This table covers substitution energy and distance to the site's neighbours for 12 cadmium-doped crystals that contain nitrogen. The numbers come from calculations. They were run in SevenNet with SevenNet-l3i5.

| crystal | crystal structure | defect | substitution energy (eV) | mean distance to neighbours (Å) |
|---|---|---|---|---|
| Si3N4 | P6_3/m | Cd-doped, cell of 42 atoms | 7.81 | 2.10 |
| Al2GaN3 | P3m1 | Cd-doped, cell of 48 atoms | 5.49 | 2.17 |
| AlIn3N4 | P-43m | Cd-doped, cell of 32 atoms | 4.30 | 2.27 |
| InAlN2 | P3m1 | Cd-doped, cell of 32 atoms | 4.18 | 2.24 |
| Al3Ga2InN6 | P3m1 | Cd-doped, cell of 36 atoms | 3.17 | 2.23 |
| GaNO4 | I-4 | Cd-doped, cell of 24 atoms | 2.60 | 2.20 |
| Mg3H3N | Pm-3m | Cd-doped, cell of 28 atoms | 2.22 | 2.21 |
| NaLiN2O6 | R-3 | Cd-doped, cell of 40 atoms | 1.91 | 2.31 |
| Al3InN4 | P3m1 | Cd-doped, cell of 32 atoms | 1.67 | 2.19 |
| Sc2InN3 | P-3m1 | Cd-doped, cell of 36 atoms | 0.83 | 2.40 |
| Y3In2N5 | R-3m | Cd-doped, cell of 30 atoms | 0.67 | 2.47 |
| TaBiSN2 | P-6m2 | Cd-doped, cell of 30 atoms | -0.38 | 2.38 |

The top value of the substitution energy belongs to Cd-doped Si3N4: 7.81 eV. The bottom value belongs to Cd-doped TaBiSN2: -0.38 eV. The distance to the site's neighbours and the substitution energy tend to move in opposite directions. A larger distance to the site's neighbours usually comes with a lower substitution energy. Not every pair fits. Cd-doped AlIn3N4 has the larger distance to the site's neighbours, 2.27 Å compared with 2.19 Å for Cd-doped Al3InN4. Its substitution energy, 4.30 eV, is higher than the 1.67 eV of Cd-doped Al3InN4. The defects are neutral. Their energies refer to atoms exchanged with the pure elements.